Calculations with PBEsol in CP2K provide the band gaps of the 9 crystals that contain fluorine shown in the table below. Prior to these calculations, all structures were relaxed with r2SCAN. The column of mean atomic mass is obtained from the formula of each crystal rather than from the calculations.

```
crystal,structure,mean atomic mass (u),band gap (eV)
Cs2InAgF6,Fm-3m,60.2,1.80
K2GeF6,P-3m1,29.4,6.17
CsKF2,P4/mmm,52.5,4.93
RbCaF3,cubic perovskite,36.5,6.41
CaF2,Pnnm,26.0,6.68
NaMgF3,Pnma,20.9,6.88
MnF2,P4_2/mnm,31.0,2.15
BaZnF4,Cmc2_1,46.5,4.40
La2Lu2N3F3,Pm,72.7,1.08
```

At the extremes of the table are NaMgF3, whose band gap of 6.88 eV is the largest band gap listed, and La2Lu2N3F3, whose band gap of 1.08 eV is the smallest band gap. The table shows a broad inverse tendency: where the mean atomic mass is higher, the band gap is usually smaller. CsKF2 departs from this trend. Its mean atomic mass is higher than that of MnF2 (52.5 u against 31.0 u), yet its band gap is larger (4.93 eV against 2.15 eV).